This table gives calculated change in volume per atom, substitution energy, maximum atomic spin moment and distance to the site's neighbours of 9 point defects in crystals that contain sulfur. The calculations were done with r2SCAN+rVV10 in the unnamed plane-wave code.

```
crystal     crystal structure                      defect  change in volume (%)  substitution energy (eV)  max. spin moment of an atom (μB)  mean distance to neighbours (Å)
Pb6Te2Se3S               P3m1  In-doped, cell of 36 atoms                  -0.8                     0.624                              0.21                           2.9885
Ga2S3                      Cc  Pb-doped, cell of 30 atoms                   3.4                     2.233                              0.25                           2.6780
BiAs2S4                    P1  Ge-doped, cell of 28 atoms                   0.4                     0.763                              0.18                           2.6486
ZrS2                CdI2 type  Ag-doped, cell of 27 atoms                  -1.4                     7.424                              0.20                           2.5664
SnS2                   P6_3mc  Zn-doped, cell of 24 atoms                  -3.3                     2.231                              0.25                           2.5040
HfS2                CdI2 type  Ir-doped, cell of 27 atoms                  -2.4                     5.394                              0.33                           2.4330
SnS                      Pnma  Rh-doped, cell of 32 atoms                  -2.4                     1.317                              0.51                           2.4278
ZnS               zinc blende  Mn-doped, cell of 32 atoms                   0.7                    -0.186                              4.31                           2.3873
HgS               zinc blende  Pt-doped, cell of 32 atoms                  -1.4                     1.518                              0.79                           2.3459
```

- For most crystals, the larger the maximum atomic spin moment, the smaller the distance to the site's neighbours.
- In-doped Pb6Te2Se3S and Ge-doped BiAs2S4 go against this. In-doped Pb6Te2Se3S has the larger maximum atomic spin moment (0.21 μB against 0.18 μB), yet its distance to the site's neighbours, 2.9885 Å, is larger than that of Ge-doped BiAs2S4, 2.6486 Å.
- No crystal in the table exceeds the distance to the site's neighbours of In-doped Pb6Te2Se3S, 2.9885 Å, and none falls below that of Pt-doped HgS, 2.3459 Å.

The defects are neutral, and their energies are for atoms exchanged with the pure elements.